Calculated defect formation energy, maximum shift of a host atom and outward shift of the neighbours are given for 10 tin vacancies. The calculations used PET-OMat-S and were run in UPET.

| crystal | crystal structure | defect | defect formation energy (eV) | max. shift of a host atom (Å) | mean outward shift of neighbours (Å) |
|---|---|---|---|---|---|
| Ge11Sn5 | Pmm2 | Sn vacancy (site 2 of 3), cell of 31 atoms | 1.967 | 2.44 | −0.74 |
| Mg2SiSnAs4 | C2 | Sn vacancy, −3% biaxial strain in the (110) plane, cell of 31 atoms | 2.896 | 0.85 | −0.59 |
| GeSn | P3m1 | Sn vacancy (site 3 of 3), cell of 23 atoms | 1.157 | 0.64 | −0.58 |
| Si4Ge3Sn3 | R3m | Sn vacancy (next to 4 Ge), cell of 29 atoms | 1.517 | 0.58 | −0.55 |
| Si4Ge3Sn | Cm | Sn vacancy, cell of 31 atoms | 2.481 | 0.46 | −0.31 |
| GeSn2Te2S | P3m1 | Sn vacancy (3-fold site), cell of 23 atoms | 0.551 | 0.38 | 0.33 |
| TaSn2Se3S3 | – | Sn vacancy (next to 2 S and 4 Se), sheet, cell of 26 atoms | 2.107 | 0.28 | 0.03 |
| Li2AgSn | Heusler | Sn vacancy, cell of 31 atoms | 0.873 | 0.14 | −0.09 |
| La3Co4Sn13 | Pm-3n | Sn vacancy (12-fold site), cell of 39 atoms | 0.191 | 0.03 | −0.01 |
| Ti3Sn | Cu3Au type | Sn vacancy, cell of 31 atoms | 3.375 | 0.02 | −0.02 |

At the upper end of the maximum shift of a host atom range is the Sn vacancy in Ge11Sn5 with 2.44 Å. At the lower end is the Sn vacancy in Ti3Sn with 0.02 Å. The outward shift of the neighbours and the maximum shift of a host atom broadly move in opposite directions: a larger outward shift of the neighbours usually comes with a smaller maximum shift of a host atom.

The Sn vacancy in GeSn2Te2S and the Sn vacancy in Ti3Sn do not follow this tendency. The Sn vacancy in GeSn2Te2S has the larger outward shift of the neighbours (0.33 Å against −0.02 Å), but its maximum shift of a host atom (0.38 Å) is larger than that of the Sn vacancy in Ti3Sn (0.02 Å). The mean maximum shift of a host atom is 0.90 Å over the 5 crystals that contain germanium and 0.26 Å over all other entries. Energies are for neutral defects, with the pure elements as the source and sink of exchanged atoms.